## Computed surface energy and mean nearest-neighbour distance, films with (11-20) faces

Below are the surface energy and mean nearest-neighbour distance for 9 films with (11-20) faces. All values are my own calculations, done with PET-OMat-S in UPET.

```
crystal         crystal structure   film  surface energy (J/m²)  mean nearest-neighbour distance (Å)
TiTaC2(11-20)                R-3m  4.6 Å                    3.4                                2.147
GaAlN2(11-20)                 R3m  9.4 Å                    2.0                                1.877
TaAs(11-20)               WC type  8.4 Å                    1.7                                2.601
AlNi(11-20)                  R-3m  4.1 Å                    1.7                                2.462
In3NiPd(11-20)               P3m1  6.7 Å                    0.8                                2.687
MgPb(11-20)                  R-3m  8.9 Å                    0.4                                3.131
GaInSb2(11-20)                R3m  6.8 Å                    0.4                                2.733
InAlSb2(11-20)               P3m1  4.5 Å                    0.3                                2.696
CrPtTe2(11-20)              P-3m1  4.2 Å                    0.2                                2.676
```

Of all entries, MgPb(11-20) comes out with the largest mean nearest-neighbour distance (3.131 Å). The smallest mean nearest-neighbour distance is that of GaAlN2(11-20), at 1.877 Å. On the whole, the mean nearest-neighbour distance is smaller where the surface energy is higher. An exception is MgPb(11-20): its surface energy is higher than that of CrPtTe2(11-20) (0.4 J/m² against 0.2 J/m²), yet its mean nearest-neighbour distance is larger (3.131 Å against 2.676 Å).